Table of volume per atom and density for crystals that contain tungsten

PBE calculations in VASP give the volume per atom and density of the 8 crystals that contain tungsten listed here. Mean atomic masses are taken from the formulas, not from the calculations. These results say nothing about whether every crystal listed can be made. Some of them exist only on paper.

```
crystal,mean atomic mass (u),volume per atom (Å³),density (g/cm³)
HfVW2Si4 (Pmm2),89,15.29,9.632
Ta2Nb2W (Fmm2),146,17.70,13.729
VW2N3 (Pmn2_1),77,9.83,12.965
NbAlWN3 (P-6),58,10.86,8.809
VWN2 (P4/mmm),66,9.67,11.279
TaNb2WB4 (R3m),74,11.92,10.342
ZrWN2 (P-3m1),76,11.20,11.232
Hf3WCN3 (P4mm),97,11.53,13.917
```

Crystals with a larger volume per atom mostly have a higher mean atomic mass as well. Exceptions exist. For TaNb2WB4, the volume per atom is 11.92 Å³ and the mean atomic mass 74 u, for VW2N3 they are 9.83 Å³ and 77 u, so the volume per atom of TaNb2WB4 is larger while its mean atomic mass is lower. The 5 crystals that contain nitrogen have a mean volume per atom of 10.62 Å³, the others one of 14.97 Å³.